For this exercise, the substitution energy, change in volume per atom, maximum gap near the Fermi level and distance to the site's neighbours of 9 point defects in crystals that contain titanium were calculated with PBE, using Quantum ESPRESSO 7.5, and collected in the table below.

```
crystal     crystal structure                                                            defect  substitution energy (eV)  change in volume (%)  max. gap near the Fermi level (eV)  mean distance to neighbours (Å)
Zr2HfTiO8               I-42m                                         V-doped, cell of 48 atoms                       2.4                   0.0                                2.27                             1.83
PbTiO3                   P4mm                                        Zr-doped, cell of 30 atoms                      -0.6                   1.5                                2.11                             1.93
TiGeO4                P-42_1m                                        Nb-doped, cell of 24 atoms                       1.4                   2.0                                1.43                             2.01
Ba2SrTi3O9               P4mm                                        Zr-doped, cell of 30 atoms                      -0.9                   2.4                                2.41                             2.09
La2TiPbO6                 R-3                                        Bi-doped, cell of 40 atoms                       7.2                   4.6                                1.04                             2.24
CaTi2PbO6                P4mm                                        In-doped, cell of 40 atoms                       1.1                  -0.1                                1.00                             2.61
SrTiO3                 P4/mmm  Y-doped, +1% biaxial strain in the (001) plane, cell of 30 atoms                      -0.2                  -1.2                                2.06                             2.73
SrCaTi2O6               I-42m                                        Ba-doped, cell of 40 atoms                       0.6                   1.1                                2.14                             2.82
Sr2TiSnO6                I4/m                                        Ag-doped, cell of 40 atoms                       7.5                  -0.3                                2.80                             2.89
```

We found no clear connection between substitution energy and distance to the site's neighbours among these crystals. At one end of the range stood Ag-doped Sr2TiSnO6, with a substitution energy of 7.5 eV, the highest substitution energy in the table. At the other end stood Zr-doped Ba2SrTi3O9, with -0.9 eV. The defects were neutral, and their energies were for atoms exchanged with the pure elements.